Effective electron mass, band gap and effective hole mass for crystals that contain caesium

Calculations with revPBE in GPAW 26.7.0 supplied the effective electron mass, band gap and effective hole mass shown here for 8 crystals that contain caesium. Relaxation of the structures had been done with PBE ahead of these runs. Mean atomic mass is not a calculated result but follows from the chemical formula.

```
crystal       structure  mean atomic mass (u)  electron mass (mₑ)  band gap (eV)  hole mass (mₑ)
Cs4Te5Se             Cm                 124.9                 0.4          0.525           1.985
Cs2Te3           Cmc2_1                 129.7                 0.5          0.564           1.134
Cs4TeSe5             Cm                 105.4                 0.6          0.836           2.476
Cs2Se3           Cmc2_1                 100.5                 0.6          0.839           2.776
Cs2TeSe2         Cmc2_1                 110.3                 0.5          0.848           1.742
CsLiSO             P3m1                  47.0                 0.7          1.052           5.705
Cs2TlBiBr6        Fm-3m                 115.9                 0.3          1.766           0.185
Cs3TlPb4Br12         Pm                 119.5                 0.7          2.893           3.132
```

Crystals with a larger effective hole mass mostly have a larger effective electron mass as well, though not without exceptions. Consider Cs4Te5Se and Cs2Te3. Although the effective hole mass of Cs4Te5Se is larger (1.985 mₑ against 1.134 mₑ), its effective electron mass is smaller: 0.4 mₑ against 0.5 mₑ.